Calculated values of mean nearest-neighbour distance, band gap and formation energy for crystals of space group Cmc2_1

The table lists the mean nearest-neighbour distance, band gap and formation energy of 16 crystals of space group Cmc2_1, calculated with PBEsol in VASP. Calculations with PBEsol usually underestimate band gaps relative to measurement.

| crystal | mean nearest-neighbour distance (Å) | band gap (eV) | formation energy (eV/atom) |
|---|---|---|---|
| Y3AlO6 | 1.99 | 4.39 | -3.5600 |
| GePbO2 | 1.99 | 1.45 | -1.1325 |
| MgZnCdO3 | 2.01 | 0.93 | -1.7321 |
| Si2Sb2O | 2.05 | 0.00 | -0.4764 |
| CoAs | 2.31 | 0.00 | -0.3393 |
| Li2SnS3 | 2.38 | 2.17 | -0.9096 |
| Na2S3 | 2.41 | 1.16 | -0.6937 |
| Mg2CdSeS2 | 2.48 | 2.28 | -1.1072 |
| AlIn2As3 | 2.51 | 0.38 | -0.2689 |
| CsKS3 | 2.56 | 1.39 | -0.8540 |
| In3AsP2 | 2.56 | 0.31 | -0.1931 |
| Ga2InSb3 | 2.67 | 0.00 | -0.0911 |
| Na2Se3 | 2.68 | 0.49 | -0.6499 |
| Ca2YInSe5 | 2.75 | 1.32 | -1.5276 |
| Sr2YInSe5 | 2.78 | 1.26 | -1.6056 |
| Ba2YInSe5 | 2.80 | 1.06 | -1.6545 |

A larger band gap is, in most cases, accompanied by a lower formation energy. Li2SnS3 departs from this trend. Its band gap is larger than that of MgZnCdO3 (2.17 eV against 0.93 eV), yet its formation energy is higher (-0.9096 eV/atom against -1.7321 eV/atom). A further exception involves Mg2CdSeS2 and Ba2YInSe5: Mg2CdSeS2 has the larger band gap (2.28 eV against 1.06 eV for Ba2YInSe5), while its formation energy (-1.1072 eV/atom) is higher than that of Ba2YInSe5 (-1.6545 eV/atom). In the series Ca2YInSe5 1.32 eV, Sr2YInSe5 1.26 eV, Ba2YInSe5 1.06 eV, the band gap falls at each step down the group. The mean band gap is 0.23 eV among the 3 crystals that contain arsenic and 1.38 eV among the rest.